Calculated lattice parameter c and minimum direct gap for crystals of space group I-42d that contain sulfur

The table below lists the lattice parameter c and minimum direct gap of 7 crystals of space group I-42d that contain sulfur, which I calculated with AM05 in VASP.

```
crystal   c (Å)  minimum direct gap (eV)
GeS2      9.003                     2.65
LiAlS2   10.173                     3.54
AlCuS2   10.473                     1.82
AlAgS2   10.479                     1.92
GaCuS2   10.497                     0.90
AgGaS2   10.525                     1.03
ScCuS2   11.275                     1.36
```

Crystals with a larger lattice parameter c mostly had a smaller minimum direct gap. This did not hold for ScCuS2 compared with GaCuS2. With a larger lattice parameter c of 11.275 Å against 10.497 Å, ScCuS2 still had a larger minimum direct gap, 1.36 eV against 0.90 eV.